Density, density of states near the Fermi level and volume per atom of crystals that contain platinum: calculated values

The density, density of states near the Fermi level and volume per atom of 9 crystals that contain platinum are given below. These values come from calculations with PBEsol in Quantum ESPRESSO 7.5. Note on the mass column: it comes from the formula alone, not from the calculations.

| crystal | mean atomic mass (u) | density (g/cm³) | DOS within 0.2 eV of the Fermi level (states/eV per atom) | volume per atom (Å³) |
|---|---|---|---|---|
| PtIrW6 (P4/mmm) | 186.29 | 20.2 | 0.841 | 15.33 |
| FePt3 (Cu3Au type) | 160.27 | 18.6 | 1.111 | 14.32 |
| AlCuPt6 (P4/mmm) | 157.63 | 18.3 | 0.899 | 14.33 |
| TaPtRu2 (Heusler) | 144.54 | 16.1 | 1.297 | 14.88 |
| CuPt (I4_1/amd) | 129.31 | 16.1 | 0.802 | 13.34 |
| FePt (WC type) | 125.46 | 15.5 | 0.761 | 13.47 |
| Pd3Pt3Si2 (Pmmm) | 120.08 | 14.1 | 0.316 | 14.13 |
| PdPtGe2 (P2_1/m) | 111.69 | 11.6 | 0.261 | 15.98 |
| Fe2Co3Ni2Pt (Pmmm) | 75.12 | 11.1 | 0.762 | 11.24 |

The mean atomic mass and the density of states near the Fermi level go roughly hand in hand here. A higher mean atomic mass generally comes with a higher density of states near the Fermi level. An example against the trend is PtIrW6 compared with TaPtRu2. With 186.29 u against 144.54 u, PtIrW6 has the higher mean atomic mass. Its density of states near the Fermi level, however, is lower: 0.841 states/eV per atom against 1.297 states/eV per atom.